Calculated minimum direct gaps of crystals of space group P3m1 that contain oxygen

The table below lists the minimum direct gaps of 8 crystals of space group P3m1 that contain oxygen, which I calculated with revTPSS in VASP 6.6.1. These values rest on structures that had already been relaxed, using r2SCAN rather than the present method. Unlike the other values, the mean atomic mass follows from the chemical formula and not from the calculations.

```json
[
  {"crystal": "TiSi2GeO8", "minimum direct gap (eV)": 4.7, "mean atomic mass (u)": 25.39},
  {"crystal": "Si2GeSnO8", "minimum direct gap (eV)": 3.4, "mean atomic mass (u)": 31.29},
  {"crystal": "WSi2GeO8", "minimum direct gap (eV)": 2.6, "mean atomic mass (u)": 36.72},
  {"crystal": "Si2GePbO8", "minimum direct gap (eV)": 1.6, "mean atomic mass (u)": 38.67},
  {"crystal": "LaAlO3", "minimum direct gap (eV)": 2.7, "mean atomic mass (u)": 42.78},
  {"crystal": "LaScO3", "minimum direct gap (eV)": 3.9, "mean atomic mass (u)": 46.37},
  {"crystal": "MgZnCd2O4", "minimum direct gap (eV)": 0.2, "mean atomic mass (u)": 47.31},
  {"crystal": "LaLuO3", "minimum direct gap (eV)": 4.2, "mean atomic mass (u)": 72.38}
]
```

I can make out no clear relation between mean atomic mass and minimum direct gap in this table. Of the crystals in the table, TiSi2GeO8 has the largest minimum direct gap (4.7 eV) and MgZnCd2O4 the smallest (0.2 eV).